**Crystals of space group R3m compared by elastic constant C44 and bulk modulus**

For this comparison I took 10 crystals of space group R3m and calculated their elastic constant C44 and bulk modulus with PET-MAD-S 1.6, using UPET.

| crystal | C44 (GPa) | bulk modulus (GPa) |
|---|---|---|
| LiCuBrF | 10 | 34 |
| MgSnTeC | 13 | 42 |
| NaAgIBr | 10 | 27 |
| VTlC2 | 21 | 122 |
| GaBSbAs | 50 | 81 |
| In5Sb3As2 | 19 | 48 |
| Ge2BiSb3Te8 | 19 | 44 |
| Ti3Nb2V2N7 | 177 | 271 |
| Ge4Sn7C3 | 27 | 67 |
| CaScGaN2 | 66 | 110 |

Crystals with a higher bulk modulus mostly turn out to have a higher elastic constant C44 as well. The rule does not hold for VTlC2 compared with GaBSbAs. Its bulk modulus is higher (122 GPa versus 81 GPa), but its elastic constant C44 is lower (21 GPa versus 50 GPa).